# Computed formation energy, density and effective hole mass of some crystals that contain titanium

Here we compare 7 crystals that contain titanium by their formation energy, density and effective hole mass. The values are not measured but calculated, with PBE in Quantum ESPRESSO.

```
crystal	formation energy (eV/atom)	density (g/cm³)	hole mass (mₑ)
TiO2 (C2/m)	-3.055	3.629	3.716
TiSiO4 (P-3m1)	-2.850	1.882	1.165
SrTi2PbO6 (Cmcm)	-2.719	6.545	0.560
BaTiAl2O6 (P4/mmm)	-2.513	5.285	1.818
TiSi2SnO8 (Immm)	-2.329	4.970	1.735
PbTiO3 (P4mm)	-2.308	7.189	0.600
PbTiO3 (R3m)	-2.306	7.821	0.579
```

As a rule, though not always, the crystals whose formation energy is higher are also those whose density is higher. An exception is TiSi2SnO8: its formation energy is higher than that of SrTi2PbO6 (-2.329 eV/atom against -2.719 eV/atom), yet its density is lower (4.970 g/cm³ against 6.545 g/cm³). Although TiSi2SnO8 and PbTiO3 (R3m) are almost alike in formation energy (-2.329 eV/atom against -2.306 eV/atom), they are clearly apart in density, with 4.970 g/cm³ and 7.821 g/cm³. The highest density in the table belongs to PbTiO3 (R3m), at 7.821 g/cm³, and the lowest to TiSiO4, at 1.882 g/cm³.